## On the maximum gap near the Fermi level and maximum atomic spin moment of point defects in crystals that contain iodine

Calculations with HSE06 in VASP 6.6.1 provide the maximum gap near the Fermi level and maximum atomic spin moment of 15 point defects in crystals that contain iodine, which are set out in the table below. The geometries were not relaxed anew here, but taken from an earlier relaxation with PBE.

\begin{tabular}{lrrrr}
\hline
crystal & crystal structure & defect & max. gap near the Fermi level (eV) & max. spin moment of an atom (μB) \\
\hline
CsI & CsCl type & Cs interstitial, cell of 33 atoms & 4.275 & 0.017 \\
Li2ICl & R-3m & I vacancy, cell of 27 atoms & 2.369 & 0.018 \\
CsCu2I3 & Cmcm & I vacancy (4-fold site), cell of 23 atoms & 1.787 & 0.073 \\
LiI & wurtzite & Li interstitial, −1.2\% biaxial strain in the (0001) plane, cell of 37 atoms & 3.719 & 0.085 \\
ScSnSe2I & I-4m2 & Al-doped, cell of 25 atoms & 0.815 & 0.108 \\
BiSeI & Pnma & Pb-doped, cell of 24 atoms & 1.760 & 0.155 \\
LiIO3 & P6\_3 & W-doped, cell of 30 atoms & 4.250 & 0.206 \\
Na3LiI4 & P-43m & Cu interstitial, cell of 33 atoms & 3.067 & 0.207 \\
RbI & rock salt & Cu interstitial, cell of 33 atoms & 2.837 & 0.242 \\
CdI2 & – & Tl-doped, sheet, cell of 36 atoms & 2.081 & 0.257 \\
AgI & I-4m2 & Se-doped, +3\% biaxial strain in the (001) plane, cell of 32 atoms & 1.765 & 0.273 \\
Cs2SnI3Br3 & Fmm2 & 16.7\% S & 2.002 & 0.378 \\
RbNaHI & P4mm & 12.5\% Te & 3.162 & 0.436 \\
Rb2PtI6 & Fm-3m & O interstitial, cell of 37 atoms & 0.314 & 1.324 \\
CsMnI3 & P6\_3/mmc & Mn vacancy, cell of 29 atoms & 2.728 & 4.507 \\
\hline
\end{tabular}

Of all the crystals listed, the Mn vacancy in CsMnI3 shows the largest maximum atomic spin moment (4.507 μB), while the smallest maximum atomic spin moment belongs to the Cs interstitial in CsI (0.017 μB). For the crystals considered here, knowing the maximum atomic spin moment says little about the maximum gap near the Fermi level, as no consistent relation between them can be seen.